# Films with (110) faces: ionisation energy, band gap and electron affinity

We calculated the ionisation energy, band gap and electron affinity of 8 films with (110) faces. The method was HSE03, and the program was VASP. The geometries used here come from an earlier relaxation with PBEsol.

```
crystal,crystal structure,film,ionisation energy (eV),band gap (eV),electron affinity (eV)
ZnSiAs2(110),I-42d,4.0 Å,5.824,1.64,4.184
Si3GeC2(110),C222_1,9.1 Å,4.880,0.78,4.099
AlCuSe2(110),I-42d,7.9 Å,5.996,2.13,3.867
GaAs(110),zinc blende,8.0 Å,5.269,1.45,3.824
InAs(110),–,"9 Å, As at the surface",5.170,1.36,3.809
SnSe(110),–,"8 Å, Se at the surface",4.719,0.96,3.764
CuI(110),zinc blende,14.7 Å,5.435,2.65,2.782
ZrHfO4(110),I4_1/a,7.1 Å,6.688,4.93,1.753
```

Of all crystals listed, ZrHfO4(110) has the largest band gap (4.93 eV). Si3GeC2(110) has the smallest band gap (0.78 eV). There is a tendency for ionisation energy and band gap to move in the same direction. Crystals with a higher ionisation energy mostly show a larger band gap. An example against the trend is ZnSiAs2(110). Its ionisation energy of 5.824 eV exceeds the 5.435 eV of CuI(110). Its band gap of 1.64 eV is nonetheless smaller than that of CuI(110), which is 2.65 eV.